### Films with (001) faces: mean nearest-neighbour distance and surface energy

Below are 12 films with (001) faces with their mean nearest-neighbour distance and surface energy. I computed every value in UPET at the PET-MAD-S 1.6 level.

```
crystal         crystal structure    film  mean nearest-neighbour distance (Å)  surface energy (J/m²)
PtBiTe(001)                 P2_13  10.2 Å                               2.7110                    0.4
TaMoO4(001)                P2_1/c   5.0 Å                               1.9132                    1.4
HfSi(001)                    Pnma  13.0 Å                               2.5369                    2.4
CaSe(001)               rock salt   5.9 Å                               2.9042                    0.4
AuSn4(001)                   Ccce   6.7 Å                               2.7114                    0.4
AlPt(001)                   P2_13   9.8 Å                               2.5460                    1.6
HfTi2V2N5(001)               Immm   7.5 Å                               2.0161                    3.0
In(001)                       bcc  11.2 Å                               3.2027                    0.5
Ta2NbC3(001)                 Immm   9.5 Å                               2.1655                    3.6
NbC(001)                rock salt   9.0 Å                               2.1452                    1.4
TiC(001)                rock salt   6.4 Å                               2.1181                    2.0
IrO2(001)                  rutile   6.3 Å                               1.9122                    2.8
```

I see a tendency for crystals with a larger mean nearest-neighbour distance to have a lower surface energy, with some exceptions. Against this tendency, the surface energy of Ta2NbC3(001) (3.6 J/m²) is higher than that of TaMoO4(001) (1.4 J/m²), although Ta2NbC3(001) has a larger mean nearest-neighbour distance (2.1655 Å against 1.9132 Å).

HfSi(001) is a further exception when compared with NbC(001). Its mean nearest-neighbour distance of 2.5369 Å is larger than the 2.1452 Å of NbC(001), and still its surface energy of 2.4 J/m² is higher than the 1.4 J/m² of NbC(001). Although Ta2NbC3(001) (2.1655 Å) and NbC(001) (2.1452 Å) are close in mean nearest-neighbour distance, their surface energy differs clearly, with 3.6 J/m² for Ta2NbC3(001) against 1.4 J/m² for NbC(001).